## Results for lithium-doped crystals that contain oxygen: distance to the site's neighbours and substitution energy

Below you will find distance to the site's neighbours and substitution energy of 12 lithium-doped crystals that contain oxygen. The numbers come from PET-OMat-S calculations run in UPET 0.3.1.

| crystal | crystal structure | defect | mean distance to neighbours (Å) | substitution energy (eV) |
|---|---|---|---|---|
| SrTiO3 | I4/mcm | Li-doped, cell of 40 atoms | 2.07 | 9.14 |
| ScZnAlO4 | R3m | Li-doped, −3% biaxial strain in the (0001) plane, cell of 28 atoms | 1.96 | 0.32 |
| MgSnO3 | R-3 | Li-doped, cell of 40 atoms | 2.23 | 2.85 |
| MgZnO2 | P3m1 | Li-doped, cell of 32 atoms | 2.01 | 0.49 |
| ZrTi2Pb3O9 | P4mm | Li-doped, cell of 30 atoms | 2.04 | -0.44 |
| ZnBeO2 | P3m1 | Li-doped, cell of 36 atoms | 2.02 | 1.63 |
| ZnO | rock salt | Li-doped, cell of 32 atoms | 2.19 | -0.88 |
| Mg4ZnCdO6 | P-3m1 | Li-doped, cell of 48 atoms | 2.19 | -0.67 |
| ZnAlGaO4 | Imma | Li-doped, cell of 28 atoms | 2.00 | 0.72 |
| NaLaTi2O6 | I-42m | Li-doped, cell of 40 atoms | 2.74 | 0.14 |
| Mg3ZnO4 | Cmmm | Li-doped, cell of 32 atoms | 2.18 | -0.30 |
| CdAl2O4 | spinel | Li-doped, cell of 28 atoms | 2.02 | -0.51 |

Knowing the substitution energy of a crystal here tells you little about its distance to the site's neighbours.

Quick note on the defects: they are neutral, and the energies assume exchange of atoms with the pure elements.